# Computed density of states near the Fermi level, mean nearest-neighbour distance and formation energy of selected crystals that contain sulfur

The table lists the density of states near the Fermi level, mean nearest-neighbour distance and formation energy of 9 crystals that contain sulfur, calculated with PBEsol in VASP.

```
crystal            DOS within 0.2 eV of the Fermi level (states/eV per atom)  mean nearest-neighbour distance (Å)  formation energy (eV/atom)
Cd2SnTeS2 (Imm2)                                                        0.19                               2.7646                      -0.389
Zr2CS (P6_3/mmc)                                                        0.19                               2.3962                      -1.495
Ba2NbSiS6 (P-3m1)                                                       0.32                               2.5260                      -1.367
MnMoS3 (P2_1/m)                                                         0.39                               2.2855                      -0.753
Pd3Bi2S2 (R-3m)                                                         0.45                               2.4867                      -0.345
Mn2S3 (R-3c)                                                            0.56                               2.2405                      -0.677
KMnCu3S4 (P-43m)                                                        0.59                               2.2926                      -0.446
Sr2FeMoS6 (Fm-3m)                                                       0.73                               2.5028                      -0.942
Ti3Pb2S2 (R-3m)                                                         0.80                               2.5287                      -0.649
```

For Pd3Bi2S2, a formation energy of -0.345 eV/atom is obtained, the highest in the table. The lowest, -1.495 eV/atom, is obtained for Zr2CS. Within this set, the formation energy cannot be inferred from the density of states near the Fermi level, as no clear relation between them is seen.